## Calculated elastic constant C33, density and mean nearest-neighbour distance of crystals that contain palladium

Here we collect calculated values of the elastic constant C33, density and mean nearest-neighbour distance for 15 crystals that contain palladium. Every value comes from MEAM calculations run in LAMMPS.

\begin{tabular}{lrrrr}
\hline
crystal & structure & C33 (GPa) & density (g/cm³) & mean nearest-neighbour distance (Å) \\
\hline
Co3Pd2 & R-3m & 471.58 & 10.16 & 2.5590 \\
Ni2Pd & P6\_3/mmc & 380.60 & 9.70 & 2.4529 \\
Ni6Pd & R-3 & 341.16 & 9.40 & 2.4995 \\
Co5Pd3 & P-6m2 & 332.33 & 10.11 & 2.5336 \\
Co4Pd & I4/mmm & 327.88 & 9.59 & 2.5170 \\
Ni2Pd & CdI2 type & 311.14 & 9.93 & 2.5460 \\
NiPd & WC type & 306.30 & 10.38 & 2.6507 \\
Ni3Pd4 & R-3m & 291.48 & 10.69 & 2.5953 \\
NiPd5 & P-3m1 & 290.01 & 11.50 & 2.6785 \\
Pd4Mo & I4/m & 262.00 & 11.70 & 2.7487 \\
Ni5Pd3 & I4/mmm & 240.93 & 10.05 & 2.6112 \\
V4Pd5 & I4/mmm & 238.63 & 9.40 & 2.7014 \\
Ni3Pd2 & I4/mmm & 228.85 & 10.27 & 2.5475 \\
FePd & P3m1 & 227.14 & 9.97 & 2.5989 \\
FePd & NiAs type & 206.36 & 9.87 & 2.6671 \\
\hline
\end{tabular}

There is a tendency, rather than a strict rule, for a larger mean nearest-neighbour distance to accompany a lower elastic constant C33. Compare NiPd with Ni3Pd2. The mean nearest-neighbour distance is 2.6507 Å for NiPd and 2.5475 Å for Ni3Pd2, so NiPd has the larger mean nearest-neighbour distance, but its elastic constant C33 is higher: 306.30 GPa against 228.85 GPa. Although Co3Pd2 and Ni3Pd2 are almost matched in mean nearest-neighbour distance (2.5590 Å versus 2.5475 Å), they are well apart in elastic constant C33 (471.58 GPa versus 228.85 GPa). Of the crystals listed, Co3Pd2 has the highest elastic constant C33 (471.58 GPa) and FePd (NiAs type) the lowest (206.36 GPa). The mean elastic constant C33 is 377.26 GPa among the 3 crystals that contain cobalt and 277.05 GPa among those that do not.